# Computed electron affinity and ionisation energy for films that contain oxygen

We calculated the electron affinity and ionisation energy of 10 films that contain oxygen with SCAN, using VASP 6.6.1, and the results are given below. Before these calculations, the crystal structures were relaxed with r2SCAN.

```
crystal      crystal structure    film  electron affinity (eV)  ionisation energy (eV)
Ta2O5(001)                C2/c   8.0 Å                     5.3                     8.7
ScAsO4(110)           I4_1/amd   9.5 Å                     4.3                     8.2
BiVO4(001)              I4_1/a  11.6 Å                     5.1                     7.5
TiSiO4(010)             Pmc2_1  15.3 Å                     3.3                     6.8
PbO2(001)               rutile   8.5 Å                     6.7                     6.8
Ga2O3(0001)               R-3c   4.5 Å                     3.6                     6.4
MgGeO2(001)               Pnma  15.1 Å                     3.7                     5.5
PaYO4(110)            I4_1/amd   7.5 Å                     1.8                     5.2
NaSbO2(110)               C2/c   9.2 Å                     2.1                     4.2
Cs2O(11-20)               R-3m   6.2 Å                     1.3                     2.3
```

On the whole, the electron affinity rose with the ionisation energy, though not in every case. A counterexample was ScAsO4(110) compared with PbO2(001). Its ionisation energy of 8.2 eV exceeded the 6.8 eV of PbO2(001), but its electron affinity of 4.3 eV was smaller than the 6.7 eV of PbO2(001). Another pair that did not follow the tendency was TiSiO4(010) and MgGeO2(001). TiSiO4(010) had the higher ionisation energy (6.8 eV versus 5.5 eV), but its electron affinity was smaller, at 3.3 eV against 3.7 eV. The ionisation energy ranged from 2.3 eV for Cs2O(11-20) to 8.7 eV for Ta2O5(001).